Calculated maximum gap near the Fermi level and defect formation energy for point defects in crystals that contain lead

For 12 point defects in crystals that contain lead, maximum gap near the Fermi level and defect formation energy were calculated with PBEsol in Quantum ESPRESSO. The table sums up what came out.

| crystal | crystal structure | defect | max. gap near the Fermi level (eV) | defect formation energy (eV) |
|---|---|---|---|---|
| SnPbO3 | R3c | Sn-on-Pb antisite, cell of 30 atoms | 1.009 | 0.3 |
| Si5PbC6 | Cm | C vacancy (site 2 of 6), cell of 23 atoms | 0.857 | 1.6 |
| SiPbC2 | P3m1 | Pb vacancy (site 1 of 2), cell of 31 atoms | 0.210 | −3.4 |
| Pb3O4 | P4_2/mbc | Pb vacancy (3-fold site), cell of 27 atoms | 0.610 | 2.1 |
| BaPbO3 | Imma | Pb vacancy, cell of 29 atoms | 0.464 | 8.1 |
| BaTi2PbO6 | P4mm | Ti vacancy, cell of 29 atoms | 0.866 | 12.6 |
| PbTiO3 | P4mm | Pb vacancy, +2% biaxial strain in the (001) plane, cell of 39 atoms | 1.857 | 4.5 |
| Pb2SeS | R-3m | S interstitial, cell of 29 atoms | 0.288 | 1.4 |
| Pb7Te5S2 | R-3m | S interstitial, cell of 43 atoms | 0.438 | 1.0 |
| ZrTi2Pb3O9 | Cmm2 | Zr-on-Ti antisite, cell of 30 atoms | 2.235 | −0.5 |
| ZrTiPb2O6 | Pmm2 | O interstitial, cell of 31 atoms | 1.550 | 0.7 |
| SnPbTeS | R3m | Pb vacancy, cell of 27 atoms | 0.298 | 1.1 |

For maximum gap near the Fermi level, the range runs from 0.210 eV for the Pb vacancy in SiPbC2 up to 2.235 eV for the Zr-on-Ti antisite in ZrTi2Pb3O9. There is no obvious pattern connecting defect formation energy with maximum gap near the Fermi level in the table.